The table lists the band gap, electron affinity and ionisation energy of 11 films with (10-10) faces, calculated with PBE in PySCF 2.15.1. Structural relaxation was performed with PBEsol before the property calculations.

```
crystal          crystal structure                     film  band gap (eV)  electron affinity (eV)  ionisation energy (eV)
AlN(10-10)                wurtzite                   13.5 Å            2.8                   2.784                    5.61
ZnSe(10-10)                      –  10 Å, Se at the surface            1.8                   3.708                    5.54
GaP(10-10)                wurtzite                    6.6 Å            1.5                   3.898                    5.41
CdTe(10-10)                      –  12 Å, Te at the surface            1.4                   3.826                    5.24
Cd3Te2Se(10-10)                  –  12 Å, Se at the surface            1.3                   4.163                    5.45
Zn3TeSe2(10-10)                  –  10 Å, Te at the surface            1.2                   3.531                    4.75
Cd3Te2S(10-10)                   –   12 Å, S at the surface            1.1                   4.308                    5.45
BP(10-10)                 wurtzite                   11.0 Å            0.6                   4.499                    5.11
GaSb(10-10)                      –  11 Å, Sb at the surface            0.4                   3.950                    4.37
Sn3Te2Se(10-10)              P-3m1                    7.6 Å            0.4                   4.092                    4.46
K2HgAs(10-10)             P6_3/mmc                    9.0 Å            0.2                   2.154                    2.34
```

The data show a general trend of band gap rising with ionisation energy. Compared with CdTe(10-10), Cd3Te2S(10-10) has a higher ionisation energy (5.45 eV against 5.24 eV), while its band gap is smaller (1.1 eV against 1.4 eV). The band gap of AlN(10-10), 2.8 eV, is the maximum of the set. The minimum, 0.2 eV, belongs to K2HgAs(10-10).